The calculations covered 7 crystals that contain sulfur. They were done in UPET 0.3.1 with PET-OMat-S. The table records the elastic constant C44, volume per atom and transverse speed of sound for each.

```
crystal     structure  C44 (GPa)  volume per atom (Å³)  transverse speed of sound (km/s)
Hg4Te2SeS        P3m1       11.8                32.858                             1.337
Hg6Se5S          P3m1       13.2                30.191                             1.410
Cd8Te3Se4S        R3m       11.7                31.746                             1.601
NiS         NiAs type        9.3                13.329                             1.760
Mg5TeSe2S2      I-4m2       21.5                26.671                             2.295
MoSn3S8          R-3m       22.6                24.334                             2.327
BeCuS2          P-4m2       39.4                15.962                             2.912
```

Transverse speed of sound and elastic constant C44 tended to rise together. A higher transverse speed of sound usually came with a higher elastic constant C44. The tendency failed for NiS and Hg4Te2SeS. NiS had a higher transverse speed of sound (1.760 km/s against 1.337 km/s). But its elastic constant C44 of 9.3 GPa was lower than the 11.8 GPa of Hg4Te2SeS. The mean elastic constant C44 was 14.6 GPa for the 4 crystals that contain selenium. It was 23.8 GPa for all other crystals. The elastic constant C44 ranged from 9.3 GPa for NiS to 39.4 GPa for BeCuS2.